### Minimum direct gaps for a set of crystals of space group I4/mmm

Calculations with GLLB-SC in GPAW give the minimum direct gaps of the 17 crystals of space group I4/mmm listed here. The calculations start from structures that had already been relaxed with PBEsol. Mean atomic masses are given for reference. They follow from the chemical formulas and are not results of the calculations.

| crystal | mean atomic mass (u) | minimum direct gap (eV) |
|---|---|---|
| SiO2 | 20.0 | 10.1 |
| CsAuCl3 | 87.2 | 1.0 |
| Sr2SnO4 | 51.1 | 5.9 |
| Mg2ZnO3 | 27.0 | 5.3 |
| Sr2TiO4 | 41.0 | 4.2 |
| Na2HgO2 | 55.7 | 4.1 |
| Nb2O5 | 38.0 | 3.0 |
| Cd3Br4F2 | 77.2 | 3.5 |
| KAgO | 54.3 | 3.8 |
| Sc2GaN3 | 33.6 | 2.0 |
| CsAgO | 85.6 | 3.7 |
| Ba2PbO4 | 78.0 | 3.3 |
| Ba2HfO4 | 73.9 | 6.4 |
| BaO2 | 56.4 | 5.4 |
| Ba2ZrO4 | 61.4 | 6.1 |
| Ca2ZnN2 | 34.7 | 2.5 |
| Sr2ZnN2 | 53.7 | 2.4 |

In this table, the mean atomic mass and the minimum direct gap show no clear relation to each other.